I calculated the elastic constant C33 and Poisson's ratio of 8 crystals of space group P4/mmm with MACE-MPA-0, using MACE, and the values are collected in the table below. The mean atomic mass I list is simply worked out from the formula of each crystal.

```
crystal    mean atomic mass (u)  C33 (GPa)  Poisson's ratio
AlNi2Si                   43.11      185.4           0.3874
Zn2SO                     44.70      173.4           0.2793
Ca2ZrTaO6                 44.83      321.2           0.3315
Mg2ZnHgO4                 47.32      173.3           0.3439
LiLaSn2O6                 47.93      262.6           0.2937
RbYHf2O6                  62.73      359.3           0.2807
CoNi6Pt                   75.77      309.7           0.3037
TiTa2Ru3                 118.83      265.6           0.3645
```

There is no pattern I can make out linking Poisson's ratio to elastic constant C33 for these crystals. The spread in Poisson's ratio is set by AlNi2Si, at 0.3874, and Zn2SO, at 0.2793. Although Zn2SO and RbYHf2O6 are about level in Poisson's ratio, at 0.2793 and 0.2807, they are well apart in elastic constant C33, at 173.4 GPa and 359.3 GPa. Calculations of this kind do not tell us whether all of these crystals can actually be made, and some of them exist only on paper.